Calculated mean nearest-neighbour distance and minimum direct gap of films that contain aluminium

Below, 10 films that contain aluminium are listed together with their mean nearest-neighbour distance and minimum direct gap, which were obtained from PBEsol calculations in VASP 6.6.1.

```
crystal              crystal structure                    film  mean nearest-neighbour distance (Å)  minimum direct gap (eV)
AlCuSe2(110)                     I-42d                   5.9 Å                                2.358                     0.84
Al2In3As3P2(010)                    Cm                   6.2 Å                                2.442                     0.79
Al2Ga2InAs5(11-20)                 R3m                   8.1 Å                                2.457                     1.35
Al2GaN3(010)                      Imm2                  14.1 Å                                1.873                     2.53
Al4Ga2Sb3As3(11-20)                  –  9 Å, As at the surface                                2.524                     0.82
Al3AsP2(010)                      Imm2                  11.7 Å                                2.361                     1.52
Al2Ga3As5(100)                   I-4m2                   8.0 Å                                2.437                     1.34
Al4InAs3P2(11-20)                  R3m                   4.0 Å                                2.368                     2.04
ScAlN2(001)                   I4_1/amd                   6.3 Å                                2.048                     1.43
YAl2N3(110)                     Cmc2_1                  15.0 Å                                1.928                     2.17
```

The largest minimum direct gap in the table is found for Al2GaN3(010) (2.53 eV), the smallest for Al2In3As3P2(010) (0.79 eV). Where the mean nearest-neighbour distance is larger, the minimum direct gap is mostly smaller. This tendency is not followed by Al2Ga2InAs5(11-20) and AlCuSe2(110). Although Al2Ga2InAs5(11-20) has the larger mean nearest-neighbour distance (2.457 Å, compared with 2.358 Å for AlCuSe2(110)), its minimum direct gap of 1.35 eV is larger than the 0.84 eV of AlCuSe2(110). A clear difference in minimum direct gap is found between AlCuSe2(110) (0.84 eV) and Al4InAs3P2(11-20) (2.04 eV), despite a nearly identical mean nearest-neighbour distance of 2.358 Å and 2.368 Å.